This table gives computed band gap, electron affinity and surface energy for 8 films with (0001) faces that contain oxygen. The calculations used PBEsol as implemented in the unnamed code.

```
crystal       crystal structure    film  band gap (eV)  electron affinity (eV)  surface energy (J/m²)
La2O3(0001)               P-3m1  18.1 Å          3.890                   1.617                  0.769
Y2O3(0001)                P-3m1  11.6 Å          4.196                   2.192                  0.868
LiNbO3(0001)                R-3   4.7 Å          4.093                   2.553                  0.286
In2O3(0001)                R-3c   4.8 Å          1.240                   4.404                  1.244
GaInO3(0001)                R-3   9.4 Å          1.896                   4.546                  1.162
SiO2(0001)               P3_221  10.9 Å          3.746                   4.623                  2.379
SnO2(0001)               P3_221   8.4 Å          1.809                   5.616                  0.500
MgNiO3(0001)                R-3   9.0 Å          1.221                   6.229                  0.752
```

In most cases, the crystals with a larger band gap have a smaller electron affinity. An exception appears for SiO2(0001) and In2O3(0001). Their band gaps are 3.746 eV and 1.240 eV, so the band gap of SiO2(0001) is larger. Their electron affinities are 4.623 eV and 4.404 eV, so the electron affinity of SiO2(0001) is larger.